# Selected crystals of space group R3m that contain nitrogen and their calculated density, mean nearest-neighbour distance and density of states near the Fermi level

For 14 crystals of space group R3m that contain nitrogen, the density, mean nearest-neighbour distance and density of states near the Fermi level given here were obtained from calculations with r2SCAN+rVV10, performed in VASP. Unlike the other quantities, the mean atomic mass is determined by the formula alone and was not calculated. Whether each of these crystals can be made is not settled by calculations of this type, and some have so far been described only on paper.

| crystal | density (g/cm³) | mean atomic mass (u) | mean nearest-neighbour distance (Å) | DOS within 0.2 eV of the Fermi level (states/eV per atom) |
|---|---|---|---|---|
| Zr3N2 | 6.9 | 60.3 | 2.27 | 0.7 |
| Mo3N2 | 9.4 | 63.2 | 2.15 | 0.5 |
| Hf3N2 | 13.6 | 112.7 | 2.24 | 0.5 |
| GaAuIN | 8.0 | 101.9 | 2.50 | 0.3 |
| ZrTaCN | 10.6 | 74.5 | 2.23 | 0.3 |
| AlGaSbN | 5.2 | 58.1 | 2.10 | 0.2 |
| Ge3N2 | 6.0 | 49.2 | 2.11 | 0.2 |
| BSbN2 | 6.3 | 40.1 | 1.73 | 0.2 |
| AlGaAsN | 4.6 | 46.4 | 2.03 | 0.2 |
| In2B3As4N | 5.9 | 57.6 | 2.15 | 0.2 |
| In2B3PN4 | 5.6 | 34.9 | 1.76 | 0.2 |
| AlBAsN | 4.1 | 31.7 | 1.88 | 0.1 |
| Ga3In2As4N | 5.6 | 75.3 | 2.36 | 0.1 |
| Al2B3PN4 | 3.2 | 17.3 | 1.69 | 0.1 |

The table shows a tendency for the density to increase along with the density of states near the Fermi level, such that crystals with a higher density of states near the Fermi level mostly have a higher density. Zr3N2 and ZrTaCN do not follow the tendency. The density of states near the Fermi level is 0.7 states/eV per atom for Zr3N2 and 0.3 states/eV per atom for ZrTaCN, so higher for Zr3N2, while the density of Zr3N2 (6.9 g/cm³) is lower than that of ZrTaCN (10.6 g/cm³).

In the comparison of AlGaAsN with Ga3In2As4N, the expected relation is again not observed: AlGaAsN shows the higher density of states near the Fermi level (0.2 states/eV per atom versus 0.1 states/eV per atom), and yet its density of 4.6 g/cm³ is lower than the value of 5.6 g/cm³ for Ga3In2As4N. The density ranges from 3.2 g/cm³ for Al2B3PN4 to 13.6 g/cm³ for Hf3N2. Among the crystals in the table, 4 contain aluminium. Their mean density is 4.3 g/cm³, compared with 7.8 g/cm³ for the remainder.